The following table gives the band gaps for 12 crystals that contain selenium. These values come from PBEsol calculations carried out in SIESTA 5.4.2. The geometries entering these calculations had been relaxed with r2SCAN+D3(BJ). The mean atomic mass follows from the formula alone and does not depend on the calculations.

```
crystal     structure  band gap (eV)  mean atomic mass (u)
PtMoTe2Se2       P3m1           0.00                   117
W4Te3Se5           Pm           0.87                   126
TiSn3SeS7          Cm           0.33                    59
Zr3Se2S4          P-1           0.57                    62
ZrTiSe4          P2/m           0.00                    76
Mo4Te3Se5          Pm           0.73                    97
ZrSnSe3S         P3m1           0.51                    80
Ti4Te3Se5          Pm           0.00                    81
WMoTe2Se2        P3m1           0.53                   115
WMoSe2S2        P-3m1           0.48                    84
Mo4SeS7            Cm           0.83                    57
TiMoTe2Se2       P3m1           0.00                    93
```

PtMoTe2Se2 and WMoTe2Se2 have nearly the same mean atomic mass (117 u and 115 u) but clearly different values of the band gap (0.00 eV and 0.53 eV). In this table, the mean atomic mass and the band gap vary largely independently of each other. Averaged over the 4 crystals that contain titanium, the band gap is 0.08 eV, against 0.56 eV for the other crystals.